This table gives ionisation energy and minimum direct gap for 9 films with (0001) faces. They were computed in VASP 6.6.1 at the HSE06 level. Structures used here come from an earlier relaxation with PBEsol.

\begin{tabular}{lrrrr}
\hline
crystal & crystal structure & film & ionisation energy (eV) & minimum direct gap (eV) \\
\hline
Na3Bi(0001) & P6\_3/mmc & 19.3 Å & 3.125 & 0.40 \\
Na3Sb(0001) & P6\_3/mmc & 4.7 Å & 3.066 & 1.11 \\
Ge15Sb2N18(0001) & – & 8 Å, Sb at the surface & 5.649 & 1.34 \\
Li3Bi(0001) & P6\_3/mmc & 12.7 Å & 3.261 & 1.40 \\
In2O3(0001) & R-3c & 7.3 Å & 7.757 & 3.08 \\
Si3N4(0001) & P6\_3/m & 7.3 Å & 6.635 & 3.21 \\
SnO2(0001) & P3\_221 & 8.3 Å & 8.564 & 3.41 \\
Al3InO6(0001) & – & 9 Å, In at the surface & 5.529 & 3.45 \\
GeO2(0001) & P3\_221 & 7.6 Å & 9.544 & 4.47 \\
\hline
\end{tabular}

Across the table, the ionisation energy tends to be higher in crystals whose minimum direct gap is larger. Al3InO6(0001) and In2O3(0001) go against this tendency. The minimum direct gap of Al3InO6(0001) is larger (3.45 eV against 3.08 eV), yet its ionisation energy is lower: 5.529 eV against 7.757 eV.